The table summarizes r2SCAN results from VASP 6.6.1 for the minimum direct gaps of 9 crystals of three elements. The geometries were taken from an earlier relaxation carried out with r2SCAN+D3(BJ). Note on the columns: the mean atomic mass is derived from the formula, not from the calculations.

\begin{tabular}{lrrr}
\hline
crystal & structure & mean atomic mass (u) & minimum direct gap (eV) \\
\hline
TiCl2F2 & Cmmm & 31.4 & 1.58 \\
ScAlCl6 & R3 & 35.6 & 4.33 \\
As3PSe6 & Pm & 73.0 & 0.34 \\
MoTeS & R3m & 85.2 & 1.52 \\
Mo3TeSe5 & Cm & 90.0 & 1.46 \\
In2TeSe & P3m1 & 109.1 & 0.57 \\
Sb4Te5Se & Cm & 120.4 & 0.26 \\
W2TeSe3 & P3m1 & 122.0 & 1.16 \\
Au5HI4 & I4/mmm & 149.3 & 0.29 \\
\hline
\end{tabular}

Broadly, crystals with a larger minimum direct gap tend to have a lower mean atomic mass. Still, there are departures from the trend, such as Mo3TeSe5 and As3PSe6. Here Mo3TeSe5 has the larger minimum direct gap, at 1.46 eV against 0.34 eV, while its mean atomic mass is higher, at 90.0 u against 73.0 u.

The largest minimum direct gap in the table belongs to ScAlCl6 (4.33 eV), and the smallest to Sb4Te5Se (0.26 eV). Splitting the table helps here: the 5 crystals that contain selenium average 0.76 eV in minimum direct gap, the remaining ones 1.93 eV.